## Calculated change in volume per atom and distance to the site's neighbours of point defects in crystals that contain niobium

Calculations with PBEsol in VASP 6.6.1 gave change in volume per atom and distance to the site's neighbours for 9 point defects in crystals that contain niobium. The results are listed below.

| crystal | crystal structure | defect | change in volume (%) | mean distance to neighbours (Å) |
|---|---|---|---|---|
| NbCr2 | cubic Laves | 12.5% Ta | -0.067 | 2.87 |
| NbAl | Cmmm | 8.33% Zn | -0.403 | 2.86 |
| NbMo2 | CdI2 type | 11.1% Sn, +2.4% biaxial strain in the (0001) plane | 0.556 | 2.83 |
| NbAl5 | R-3c | W-doped, cell of 36 atoms | -0.970 | 2.80 |
| Hf3Ta2NbC6 | Pmm2 | 8.33% N | -0.289 | 2.29 |
| Nb2AsC | P6_3/mmc | 12.5% N | -0.223 | 2.20 |
| LiNbO2 | P6_3/mmc | B-doped, cell of 32 atoms | 2.420 | 2.17 |
| LiNbO3 | R-3 | Zr-doped, cell of 40 atoms | 1.009 | 2.09 |
| TiNbO4 | Imm2 | 6.25% N | -0.365 | 1.95 |

NbCr2 with 12.5% Ta has the largest distance to the site's neighbours in the table, 2.87 Å. The smallest distance to the site's neighbours belongs to TiNbO4 with 6.25% N, with 1.95 Å. Here the distance to the site's neighbours says little about the change in volume per atom. No clear trend is seen.